Each of the 7 crystals that contain iron in this table has its Fermi velocity and maximum atomic spin moment given, calculated with LDA in VASP 6.6.1. Before these calculations, the structures had been relaxed with PBE.

```
crystal  structure  mean Fermi velocity (×10⁵ m/s)  max. spin moment of an atom (μB)
FeCoPt2     P4/mmm                           3.572                             2.929
FeCoPd2     P4/mmm                           2.947                             2.954
FeCoNi2     P4/mmm                           2.895                             2.662
Fe2CoPd     P4/mmm                           2.881                             2.754
FeNi3         R-3m                           2.457                             2.363
MnFe2Co       P2/m                           1.951                             2.156
Fe2NiRu     P4/mmm                           1.711                             2.419
```

The Fermi velocity ranges from 1.711 ×10⁵ m/s for Fe2NiRu up to 3.572 ×10⁵ m/s for FeCoPt2. Crystals with a higher Fermi velocity mostly have a larger maximum atomic spin moment too. Compare FeCoPt2 and FeCoPd2. The Fermi velocity of FeCoPt2 is higher, 3.572 ×10⁵ m/s against 2.947 ×10⁵ m/s, but its maximum atomic spin moment is smaller: 2.929 μB against 2.954 μB.